We calculated the shear modulus and volume per atom of 18 crystals that contain tantalum with PBE, using VASP 6.6.1, and the results are given below.

| crystal | structure | shear modulus (GPa) | volume per atom (Å³) |
|---|---|---|---|
| TaCuO3 | Cmcm | 17.17 | 16.44 |
| TaNb | P4/mmm | 45.53 | 18.52 |
| TaNbAs2O10 | P4mm | 53.23 | 13.37 |
| TaInO2 | P-6m2 | 54.04 | 14.38 |
| TaNbSi2 | P4/mmm | 64.04 | 17.05 |
| Ba2ScTaO6 | P4/mmm | 92.51 | 14.43 |
| K2TaBiO6 | Fm-3m | 94.91 | 14.04 |
| Sr2Ta2O7 | Fd-3m | 96.50 | 14.07 |
| TaWMo2P4 | Pmm2 | 134.64 | 14.91 |
| TaCoRhRu | Pmmm | 135.88 | 13.91 |
| Ta2VSi6 | C222 | 139.25 | 14.11 |
| TaNbB2O8 | I-4m2 | 151.33 | 9.07 |
| TaRuN | P4/nmm | 151.52 | 12.16 |
| TaMoN2 | Pmm2 | 181.91 | 10.58 |
| TaWMoN3 | R3 | 184.83 | 10.51 |
| Hf2TaC3 | I4/mmm | 205.80 | 12.04 |
| Ta2NbN3 | R32 | 232.07 | 10.94 |
| TaVN2 | Pmm2 | 236.15 | 9.88 |

Of all entries, the shear modulus was highest for TaVN2 (236.15 GPa) and lowest for TaCuO3 (17.17 GPa). A higher shear modulus tended to go with a smaller volume per atom.

One exception was TaWMo2P4: its shear modulus was higher than that of TaNbAs2O10 (134.64 GPa against 53.23 GPa), yet its volume per atom was larger (14.91 Å³ against 13.37 Å³). A further exception appeared when Hf2TaC3 was compared with TaNbB2O8. Despite the higher shear modulus of Hf2TaC3 (205.80 GPa, against 151.33 GPa for TaNbB2O8), the volume per atom of Hf2TaC3 came out larger: 12.04 Å³ for Hf2TaC3 and 9.07 Å³ for TaNbB2O8. The mean shear modulus was 197.30 GPa for the 5 crystals that contain nitrogen, against 98.83 GPa for the rest.